Below are 12 crystals that contain barium with their band gap, density and formation energy, as calculated using the unnamed code with r2SCAN+D3(BJ)-ATM. Whether every crystal listed here can actually be made is not something these calculations establish. Some of them exist only on paper.

<table>
<tr><th>crystal</th><th>structure</th><th>band gap (eV)</th><th>density (g/cm³)</th><th>formation energy (eV/atom)</th></tr>
<tr><td>Ba2TaBiO6</td><td>C2/m</td><td>2.8</td><td>8.1</td><td>−2.808</td></tr>
<tr><td>Ba2TaBiO6</td><td>R-3</td><td>2.9</td><td>8.1</td><td>−2.808</td></tr>
<tr><td>Ba2TaAlO6</td><td>P4/mmm</td><td>1.3</td><td>7.5</td><td>−3.288</td></tr>
<tr><td>Ba2NbBiO6</td><td>P4/mmm</td><td>0.0</td><td>7.1</td><td>−2.590</td></tr>
<tr><td>BaSrZrHfO6</td><td>P4_2/mmc</td><td>4.0</td><td>6.8</td><td>−3.642</td></tr>
<tr><td>Ba3Ta2O8</td><td>R-3m</td><td>5.3</td><td>6.7</td><td>−3.258</td></tr>
<tr><td>Ba3TaNbO8</td><td>R3m</td><td>5.3</td><td>6.0</td><td>−3.221</td></tr>
<tr><td>Ba3Zr2Te7</td><td>I4/mmm</td><td>0.0</td><td>5.5</td><td>−1.472</td></tr>
<tr><td>BaZnSO</td><td>Cmcm</td><td>2.7</td><td>5.4</td><td>−2.110</td></tr>
<tr><td>BaPdS2O</td><td>Cmcm</td><td>0.0</td><td>5.4</td><td>−1.256</td></tr>
<tr><td>Ba3Nb2O8</td><td>R-3m</td><td>5.3</td><td>5.4</td><td>−3.185</td></tr>
<tr><td>BaSnS2</td><td>P2_1/c</td><td>2.0</td><td>4.6</td><td>−1.585</td></tr>
</table>

Formation energy ranges from −3.642 eV/atom for BaSrZrHfO6 up to −1.256 eV/atom for BaPdS2O. Formation energy and band gap tend to move in opposite directions here, with some exceptions. Against the tendency, Ba2TaBiO6 (R-3) shows a higher formation energy than Ba2TaAlO6 (−2.808 eV/atom vs. −3.288 eV/atom), while its band gap is larger (2.9 eV vs. 1.3 eV). Ba3Ta2O8 and BaSrZrHfO6 form a further exception. Ba3Ta2O8 has the higher formation energy (−3.258 eV/atom against −3.642 eV/atom), yet its band gap (5.3 eV) is larger than that of BaSrZrHfO6 (4.0 eV). Splitting the table, the 3 crystals that contain sulfur average −1.650 eV/atom in formation energy, while the remaining ones average −2.919 eV/atom. For Ba2TaAlO6 and Ba3Ta2O8, formation energy is almost identical at −3.288 eV/atom and −3.258 eV/atom, whereas band gap differs clearly, at 1.3 eV and 5.3 eV.